Calculated values of longitudinal speed of sound, shear modulus and transverse speed of sound for crystals of space group R-3m

The following table reports calculated longitudinal speed of sound, shear modulus and transverse speed of sound for 6 crystals of space group R-3m, obtained with PET-OMat-S in UPET.

| crystal | longitudinal speed of sound (km/s) | shear modulus (GPa) | transverse speed of sound (km/s) |
|---|---|---|---|
| Rb3Ag3As2 | 2.39 | 6 | 1.16 |
| In2TeS | 3.26 | 13 | 1.46 |
| Pb2TeS | 2.98 | 21 | 1.65 |
| Al7Pt | 4.80 | 22 | 2.10 |
| Cu6Au | 4.27 | 40 | 1.94 |
| Hf3Mo2N5 | 5.71 | 91 | 2.77 |

Among the crystals considered, Hf3Mo2N5 has the highest shear modulus (91 GPa), whereas Rb3Ag3As2 has the lowest shear modulus (6 GPa). A higher transverse speed of sound is, for most of the crystals, accompanied by a higher shear modulus. Comparing Al7Pt and Cu6Au shows a deviation from this behaviour, since Al7Pt combines a higher transverse speed of sound (2.10 km/s against 1.94 km/s) with a shear modulus that is lower (22 GPa against 40 GPa).